### Computed values for crystals that contain rhenium: net spin moment per atom and formation energy

For 10 crystals that contain rhenium, we collect here the net spin moment per atom and formation energy as calculated with PBE using Quantum ESPRESSO 7.5.

| crystal | structure | net moment per atom (μB) | formation energy (eV/atom) |
|---|---|---|---|
| Sr2MgReO6 | Fm-3m | 0.10 | -2.47 |
| BaSrReSnO6 | P3m1 | 0.10 | -1.95 |
| Sr2CoReO6 | I4/m | 0.20 | -2.06 |
| CoRePb2O6 | I4/m | 0.21 | -1.21 |
| Sr2MnReBi4 | I-4m2 | 0.33 | -0.08 |
| K2ReI4Cl2 | I4/mmm | 0.33 | -0.94 |
| K2ReI3Cl3 | Fmm2 | 0.33 | -1.02 |
| K2ReCl6 | Fm-3m | 0.33 | -1.33 |
| Sr2MnReSb4 | I-4m2 | 0.34 | -0.32 |
| CoCuRePb | F-43m | 0.73 | 0.82 |

The mean net spin moment per atom is 0.15 μB among the 4 crystals that contain oxygen and 0.40 μB among the rest. There is a general trend for the net spin moment per atom to be larger where the formation energy is higher. Still, there are departures from the trend, such as BaSrReSnO6 and Sr2CoReO6. Here BaSrReSnO6 has the higher formation energy, at -1.95 eV/atom against -2.06 eV/atom, while its net spin moment per atom is smaller, at 0.10 μB against 0.20 μB.